Results for elemental crystals, longitudinal speed of sound, Debye temperature, elastic constant C13 and elastic constant C33

All 9 elemental crystals in the table were run through CP2K with LDA to obtain their longitudinal speed of sound, Debye temperature, elastic constant C13 and elastic constant C33.

| crystal | structure | longitudinal speed of sound (km/s) | elastic Debye temperature (K) | C13 (GPa) | C33 (GPa) |
|---|---|---|---|---|---|
| Te | P3_221 | 3.33 | 202.6 | 35.8 | 89.31 |
| Al | hcp | 6.13 | 355.3 | 57.4 | 111.92 |
| Se | P3_221 | 3.61 | 248.4 | 35.1 | 116.44 |
| Ge | I4_1/amd | 5.18 | 374.1 | 45.8 | 129.36 |
| Ge | I4/mmm | 4.76 | 316.4 | 34.5 | 146.74 |
| Si | R-3 | 8.19 | 636.3 | 44.9 | 155.08 |
| Si | diamond | 8.81 | 643.2 | 63.1 | 163.81 |
| Si | I4/mmm | 8.21 | 555.8 | 46.1 | 197.30 |
| Co | hcp | 6.71 | 557.2 | 146.6 | 496.53 |

Set side by side, elastic constant C13 and longitudinal speed of sound mostly move in the same direction, a higher elastic constant C13 going with a higher longitudinal speed of sound. Compared with Ge (I4/mmm), Te has a higher elastic constant C13, 35.8 GPa against 34.5 GPa, and nevertheless a lower longitudinal speed of sound, 3.33 km/s against 4.76 km/s. Co has the highest elastic constant C13 of the set, 146.6 GPa, while the lowest elastic constant C13 is that of Ge (I4/mmm), 34.5 GPa.